Results for crystals that contain nickel: density and transverse speed of sound

For 8 crystals that contain nickel, the table gives the density and transverse speed of sound as calculated with EAM. The calculations were run in LAMMPS.

```
crystal	structure	density (g/cm³)	transverse speed of sound (km/s)
AlNi	P4/mmm	6.264	3.28
CoNi2Cu	P2/m	8.916	2.91
Co2NiPd	P2_1/m	9.626	2.38
Fe2Co3Ni3	Pmc2_1	8.627	2.65
Ni5Pd	P-3m1	9.408	2.57
Fe7Ni	Cmmm	7.968	3.02
CoNiCu	I4mm	8.899	2.82
FeNi2Pt2	Imm2	15.126	1.78
```

Looking at the density column, FeNi2Pt2 comes out on top with 15.126 g/cm³ and AlNi at the bottom with 6.264 g/cm³. In this table, a higher transverse speed of sound mostly goes along with a lower density. One exception is CoNi2Cu compared with Fe2Co3Ni3: its transverse speed of sound is higher, 2.91 km/s against 2.65 km/s, but its density of 8.916 g/cm³ is higher than the 8.627 g/cm³ of Fe2Co3Ni3.